# Computed formation energy, density, minimum direct gap and mean nearest-neighbour distance of selected crystals that contain oxygen

The following table gives calculated formation energy, density, minimum direct gap and mean nearest-neighbour distance for 10 crystals that contain oxygen. The calculations used PBEsol+D3(BJ) and were carried out with the unnamed code.

| crystal | formation energy (eV/atom) | density (g/cm³) | minimum direct gap (eV) | mean nearest-neighbour distance (Å) |
|---|---|---|---|---|
| SrSnO3 (cubic perovskite) | -2.3910 | 6.4 | 2.5 | 2.18 |
| KLaZr2O6 (I-42m) | -3.3085 | 5.7 | 3.8 | 2.18 |
| ZrO2 (CdI2 type) | -3.2444 | 5.0 | 4.3 | 2.10 |
| Mg2SiSnO6 (R3) | -2.5478 | 4.9 | 3.7 | 1.87 |
| Al2O3 (R-3c) | -3.1589 | 4.0 | 6.2 | 1.85 |
| Sn2CO6 (C222) | -1.1153 | 4.0 | 1.8 | 1.63 |
| Al2O3 (R-3) | -3.0773 | 3.8 | 6.0 | 1.84 |
| Al2O3 (R3m) | -3.0390 | 3.8 | 4.2 | 1.86 |
| Al2O3 (C2/m) | -3.1028 | 3.7 | 5.0 | 1.78 |
| SO2 (Aea2) | -1.1302 | 2.1 | 3.2 | 1.45 |

The density ranges from 2.1 g/cm³ for SO2 to 6.4 g/cm³ for SrSnO3. Crystals with a larger mean nearest-neighbour distance tend to have a higher density as well, although the relation is not strict. The tendency does not hold for Al2O3 (R-3) and Sn2CO6. Although the mean nearest-neighbour distance of Al2O3 (R-3) is larger (1.84 Å compared with 1.63 Å), its density, 3.8 g/cm³, is lower than that of Sn2CO6, 4.0 g/cm³. For the 3 crystals that contain tin, the density averages 5.1 g/cm³. The other crystals average 4.0 g/cm³.